### Density, density of states near the Fermi level and volume per atom in crystals that contain platinum, calculated values

The table lists the density, density of states near the Fermi level and volume per atom of 10 crystals that contain platinum, calculated with PBEsol in VASP. No calculation is needed for the mean atomic mass, which the formula fixes.

\begin{tabular}{lrrrrr}
\hline
crystal & structure & density (g/cm³) & DOS within 0.2 eV of the Fermi level (states/eV per atom) & volume per atom (Å³) & mean atomic mass (u) \\
\hline
Ni7Pt & C2/m & 11.38 & 1.59 & 11.1 & 75.74 \\
Fe2NiPt & Pmm2 & 12.50 & 0.89 & 12.1 & 91.37 \\
Cu3Pt & I4/mmm & 12.94 & 0.34 & 12.4 & 96.43 \\
Co2PtSi6 & P-3m1 & 6.55 & 0.25 & 13.6 & 53.50 \\
Ga2NiPt4Re & R-3m & 16.84 & 0.93 & 14.4 & 145.58 \\
AlGaPdPt & P4mm & 11.49 & 0.39 & 14.4 & 99.55 \\
NiPd2PtGe2 & P-4m2 & 11.71 & 0.17 & 14.5 & 101.98 \\
AlPt2Mo & Pmm2 & 14.45 & 0.56 & 14.7 & 128.27 \\
Al6Pt3Rh & P3m1 & 9.00 & 0.26 & 15.7 & 85.00 \\
ZrAl2Pt & Pmma & 8.60 & 0.51 & 16.4 & 85.07 \\
\hline
\end{tabular}

Where the density is higher, the mean atomic mass is usually higher as well. One exception is Ni7Pt. It has a higher density than ZrAl2Pt, 11.38 g/cm³ against 8.60 g/cm³, but a lower mean atomic mass, 75.74 u against 85.07 u. Density equals the mean atomic mass divided by the volume per atom. For ZrAl2Pt the volume per atom is 16.4 Å³, against 11.1 Å³ for Ni7Pt, which outweighs its heavier atoms and makes ZrAl2Pt the less dense crystal. The 4 crystals that contain nickel have a mean density of 13.11 g/cm³. The others average 10.50 g/cm³.